**Crystals that contain niobium: minimum direct gaps**

The minimum direct gaps given here for 6 crystals that contain niobium are results of r2SCAN calculations carried out with VASP 6.6.1. Prior to these calculations, the structures had been relaxed with PBE+D3(BJ). Unlike the other values, the mean atomic mass is obtained from the formula alone.

| crystal | structure | minimum direct gap (eV) | mean atomic mass (u) |
|---|---|---|---|
| Nb2O5 | P2_1/m | 3.2 | 38 |
| Nb2O5 | C2/m | 3.2 | 38 |
| Nb2O5 | C2/c | 3.1 | 38 |
| Nb2PbBi2O9 | I4/mmm | 2.5 | 68 |
| NbReMo2Se8 | Imm2 | 1.3 | 92 |
| NbInP2Br2 | Pm | 0.8 | 72 |

Where the mean atomic mass is higher, the minimum direct gap is usually smaller. This does not hold for NbReMo2Se8 and NbInP2Br2. The mean atomic mass of NbReMo2Se8 is higher, 92 u against 72 u, while its minimum direct gap is larger, 1.3 eV against 0.8 eV.